### Crystals of three elements compared by minimum direct gap and effective hole mass

This memo covers 9 crystals of three elements. Their minimum direct gap and effective hole mass come from HSE06 calculations run in the unnamed code and are given in the table that follows. Structural relaxation was done separately, with r2SCAN+rVV10, ahead of the calculations reported here. Note for newcomers: the mean atomic mass column comes from the chemical formula, not from the calculations.

```
crystal,structure,minimum direct gap (eV),hole mass (mₑ),mean atomic mass (u)
GeBi2Se4,R3m,0.495,0.36,115.2
ScInTe3,Cmc2_1,1.264,0.38,108.5
ZnPb2H6,P2_1/c,2.255,0.43,54.0
PbHCl2,P2_1/c,2.020,1.25,69.8
W4Te5S3,Cm,1.454,1.28,122.5
SnHCl2,P2_1/c,4.362,1.86,47.7
Mo4Te5S3,Cm,1.384,2.04,93.2
NiPtO4,P-3m1,1.585,2.17,53.0
HCCl2,P2_1/c,6.801,2.74,21.0
```

The table shows an inverse tendency between minimum direct gap and mean atomic mass. A larger minimum direct gap mostly comes with a lower mean atomic mass. A counterexample: W4Te5S3 (minimum direct gap 1.454 eV, mean atomic mass 122.5 u) and ScInTe3 (minimum direct gap 1.264 eV, mean atomic mass 108.5 u). The minimum direct gap of W4Te5S3 is larger, yet its mean atomic mass is higher.

Averaged over the 3 crystals that contain chlorine, the minimum direct gap is 4.394 eV, compared with 1.406 eV for the remaining crystals. The largest minimum direct gap in the table belongs to HCCl2, and the smallest minimum direct gap belongs to GeBi2Se4.